# The densities of crystals that contain silicon

In the table below are the densities of 10 crystals that contain silicon. These values were not taken from elsewhere but calculated by us with PW91 in VASP. The mean atomic mass depends only on the formula, so it is not an outcome of the calculations.

| crystal | mean atomic mass (u) | density (g/cm³) |
|---|---|---|
| TiSi2O6 (C222) | 22 | 2.3 |
| Ti2VSi5Ge (I4mm) | 40 | 4.7 |
| SiGe (NiAs type) | 50 | 4.5 |
| VMo2Si5Ge (I4mm) | 51 | 6.1 |
| Si5GeSn2 (Cm) | 56 | 3.8 |
| AlPd2Si2 (P-3m1) | 59 | 6.1 |
| Si2GeSn (Pmm2) | 62 | 4.2 |
| WSi2 (I4/mmm) | 80 | 9.6 |
| Zr3Ru2WSi3 (Amm2) | 83 | 8.4 |
| AlIr2Si2 (P-3m1) | 94 | 10.3 |

The highest density in the table belongs to AlIr2Si2 (10.3 g/cm³), and the lowest to TiSi2O6 (2.3 g/cm³). The table suggests that a higher mean atomic mass goes, more often than not, with a higher density. This tendency does not hold everywhere. Si5GeSn2 has a higher mean atomic mass than Ti2VSi5Ge (56 u against 40 u), yet its density of 3.8 g/cm³ is lower than the 4.7 g/cm³ of Ti2VSi5Ge. In spite of its heavier atoms, Si5GeSn2 is less dense than Ti2VSi5Ge, and this is explained by the larger volume per atom of Si5GeSn2: 24.3 Å³, while that of Ti2VSi5Ge is 14.2 Å³. Because density equals mean atomic mass over volume per atom, this is sufficient to reverse the order set by the masses. Since PW91 typically overestimates volumes slightly, the densities it gives are slightly lower than measured.